Listed below are 7 crystals of space group Pbcn with their effective electron mass, minimum optical phonon frequency, lattice parameter c and volume per atom. These are calculated values, obtained with PBE in VASP 6.6.1.

| crystal | electron mass (mₑ) | min. optical phonon at Γ (cm⁻¹) | c (Å) | volume per atom (Å³) |
|---|---|---|---|---|
| Y2O3 | 1.2 | 93.80 | 5.903 | 14.3 |
| In2O3 | 0.1 | 91.35 | 5.685 | 12.9 |
| ZrO2 | 1.4 | 123.73 | 5.275 | 12.7 |
| SnO2 | 0.2 | 134.24 | 5.312 | 12.4 |
| MgF2 | 0.5 | 142.62 | 5.109 | 11.1 |
| Ga2O3 | 0.2 | 127.32 | 5.191 | 9.8 |
| SiO2 | 0.4 | 336.26 | 4.528 | 7.9 |

The effective electron mass ranges from 0.1 mₑ for In2O3 to 1.4 mₑ for ZrO2. As far as this table shows, the volume per atom gives no clear indication of the effective electron mass. In2O3 and ZrO2 have nearly the same volume per atom (12.9 Å³ and 12.7 Å³) but clearly different values of effective electron mass (0.1 mₑ and 1.4 mₑ). Volumes obtained with PBE tend to be slightly larger than measured ones, which makes the densities slightly too low.